Computed surface energy, work function and mean nearest-neighbour distance for films with (11-20) faces that contain silver

Calculation setup: PBEsol, code unnamed. The table gives surface energy, work function and mean nearest-neighbour distance for 8 films with (11-20) faces that contain silver.

```
crystal            crystal structure    film  surface energy (J/m²)  work function (eV)  mean nearest-neighbour distance (Å)
CoCuAg(11-20)                   P3m1   5.3 Å                  1.525                 4.4                                2.410
Al2CuAg(11-20)                 P-6m2   4.3 Å                  1.290                 4.4                                2.492
Al3Cu3Ag(11-20)                  R3m   6.9 Å                  1.261                 4.3                                2.542
Al3Ag(11-20)                   P-6m2   7.2 Å                  1.084                 4.1                                2.689
Li4InAg2Bi(11-20)                R3m  11.6 Å                  0.685                 3.8                                2.730
AgSnBi(11-20)                   R-3m   4.5 Å                  0.510                 4.3                                2.790
ThAg2(11-20)                  P6/mmm  12.0 Å                  1.503                 3.8                                2.913
Y4InAgHg2(11-20)                R-3m  12.9 Å                  1.033                 3.7                                3.083
```

For the 3 entries that contain copper, the average work function comes to 4.4 eV, and for the remainder to 3.9 eV. As mean nearest-neighbour distance goes up, work function mostly goes down: entries with a larger mean nearest-neighbour distance usually show a smaller work function. Compare AgSnBi(11-20) with Al3Ag(11-20): mean nearest-neighbour distance 2.790 Å against 2.689 Å, so AgSnBi(11-20) has the larger mean nearest-neighbour distance. Its work function, 4.3 eV, is still larger than the 4.1 eV of Al3Ag(11-20).